## Computed electronic permittivity, volume per atom, birefringence and formation energy for crystals that contain tin

We calculated the electronic permittivity, volume per atom, birefringence and formation energy of 12 crystals that contain tin with PBE in the unnamed plane-wave code. The table collects the results.

| crystal | electronic relative permittivity | volume per atom (Å³) | birefringence, extraordinary less ordinary index | formation energy (eV/atom) |
|---|---|---|---|---|
| HfSnO4 (I4_1/amd) | 4.902 | 13.3 | 0.222 | -2.30 |
| Mg2SiSnN4 (I-4) | 5.295 | 12.5 | 0.093 | -0.69 |
| Si7SnC8 (R3m) | 7.459 | 11.2 | 0.065 | -0.06 |
| SnSiO4 (I-4) | 2.629 | 18.5 | 0.018 | -2.03 |
| Li2SnF6 (P-31m) | 2.247 | 11.3 | 0.005 | -2.73 |
| Rb2SnBr6 (Fm-3m) | 3.268 | 37.0 | 0.000 | -1.31 |
| Rb2SnCl6 (Fm-3m) | 2.722 | 31.7 | 0.000 | -1.53 |
| SnPbO3 (cubic perovskite) | 6.304 | 14.0 | 0.000 | -1.32 |
| SiSn3C4 (P-43m) | 9.490 | 14.7 | 0.000 | 0.56 |
| ZrPtSn (half-Heusler) | 17.444 | 22.0 | 0.000 | -1.03 |
| Cs2SnF6 (P-3m1) | 2.197 | 20.9 | -0.024 | -2.76 |
| CsTlSnF6 (P3m1) | 2.302 | 21.6 | -0.066 | -2.51 |

Crystals with a larger volume per atom tend to have a lower birefringence. Compared with Cs2SnF6, Rb2SnBr6 has the larger volume per atom (37.0 Å³ against 20.9 Å³), yet its birefringence is higher, at 0.000 against -0.024. HfSnO4 and Si7SnC8 also run counter to the trend, with volume per atom values of 13.3 Å³ and 11.2 Å³ but birefringence values of 0.222 and 0.065, respectively, i.e., a larger volume per atom but a higher birefringence for HfSnO4. For the 3 crystals that contain fluorine, the mean birefringence is -0.028, compared with 0.044 for the rest.